**Computed values of elastic constant C33 and volume per atom for crystals of space group P-6m2**

Listed here are the elastic constant C33 and volume per atom of 21 crystals of space group P-6m2, each value calculated with MACE-MPA-0 in MACE.

| crystal | C33 (GPa) | volume per atom (Å³) |
|---|---|---|
| RuMoCN | 601.6 | 10.00 |
| NbMo3N4 | 837.7 | 10.24 |
| Ga2CuSiN4 | 220.8 | 10.48 |
| Nb2WCN2 | 567.4 | 10.74 |
| ZnGa2GeO6 | 69.9 | 11.36 |
| TiCo6Mo | 348.4 | 11.65 |
| ScAlIn2O6 | 257.1 | 12.27 |
| Ga2CO | 210.1 | 12.31 |
| AlGaW4C2 | 296.3 | 13.16 |
| V4ZnPbC2 | 226.5 | 13.21 |
| ZnCdO2 | 150.0 | 14.17 |
| Ru4GeSn | 334.7 | 15.05 |
| TaPt4Ge | 265.7 | 16.16 |
| La2HfN2O2 | 277.3 | 16.39 |
| KZn4BiO3 | 45.1 | 19.31 |
| Ni4Bi3Sb | 143.8 | 19.43 |
| Zr4GaIn | 205.5 | 21.25 |
| Mn2TeSe | 71.9 | 21.78 |
| Y2Be3As4 | 110.1 | 22.03 |
| TbSnAs | 74.3 | 24.74 |
| Cs3ICl2 | 26.8 | 48.31 |

In most pairs of crystals, the one with the larger volume per atom has the lower elastic constant C33. The tendency does not hold for La2HfN2O2 and ZnGa2GeO6. The volume per atom of La2HfN2O2 is larger (16.39 Å³ against 11.36 Å³), but its elastic constant C33 (277.3 GPa) is higher than that of ZnGa2GeO6 (69.9 GPa). In this table the highest elastic constant C33 belongs to NbMo3N4, with 837.7 GPa, and the lowest elastic constant C33 to Cs3ICl2, with 26.8 GPa. For the crystals that contain molybdenum, 3 in all, the elastic constant C33 averages 595.9 GPa, while the others average 197.4 GPa.